The table below holds calculated values of Poisson's ratio, elastic constant C11 and elastic constant C44 for 10 crystals that contain carbon. All of them come from PET-OMat-S runs in UPET.

```
crystal	Poisson's ratio	C11 (GPa)	C44 (GPa)
In2CS (P3m1)	0.273	123.77	23.1
MnCoC2O6 (R-3)	0.291	214.08	42.2
Ru4Ge3C (R3)	0.340	261.96	43.9
TaVC2 (P-6m2)	0.352	313.50	119.8
Zr2TaSiC2 (P3m1)	0.247	321.18	132.2
Ta2Nb3C5 (P-6m2)	0.338	433.10	53.1
Nb4C5 (I4/m)	0.240	443.42	121.7
Hf6TaC4N3 (R3m)	0.232	460.08	179.6
HfTi4C2N3 (R3m)	0.235	467.72	170.5
Hf2TaC3 (P-3m1)	0.207	494.39	203.6
```

The Poisson's ratio ranges from 0.207 for Hf2TaC3 to 0.352 for TaVC2. The table shows a tendency for the elastic constant C44 to decrease as the Poisson's ratio increases.

Compare TaVC2 with In2CS: TaVC2 has the higher Poisson's ratio (0.352 versus 0.273) but the higher elastic constant C44 (119.8 GPa versus 23.1 GPa). Crystals that contain hafnium (3 of them) reach a mean Poisson's ratio of 0.225, against 0.297 for the rest.